## Selected crystals of three elements and their calculated mean nearest-neighbour distance, formation energy and density

For 12 crystals of three elements, the mean nearest-neighbour distance, formation energy and density given here were obtained from calculations with LDA, performed in CP2K.

```
crystal,structure,mean nearest-neighbour distance (Å),formation energy (eV/atom),density (g/cm³)
YSc2N3,I4/mmm,2.195,-2.26,5.09
CaTiO3,R-3,1.945,-3.46,3.88
MoTeSe,C2/m,2.574,-0.43,7.48
CuInS2,P-4m2,2.316,-0.63,4.96
Sb2SeO2,I4/mmm,2.432,-0.92,7.10
AlCuSe2,Amm2,2.462,-0.37,5.31
Cd4TeS3,Cm,2.550,-0.56,5.28
KZn9Co2,P6/mmm,2.456,0.10,6.36
CrSBr,Pmmn,2.382,-0.97,4.34
Zn6Te5Se,C2/m,2.704,-0.20,7.10
MgZnO2,Pm,1.956,-2.19,4.34
Ga6AsP5,C222,2.347,-0.41,4.46
```

Crystals with a larger mean nearest-neighbour distance generally have a higher density as well, although the relation is not strict. One deviation concerns Cd4TeS3 and Sb2SeO2. The mean nearest-neighbour distance is larger for Cd4TeS3, at 2.550 Å against 2.432 Å, but the density of Cd4TeS3, 5.28 g/cm³, is lower than that of Sb2SeO2, 7.10 g/cm³.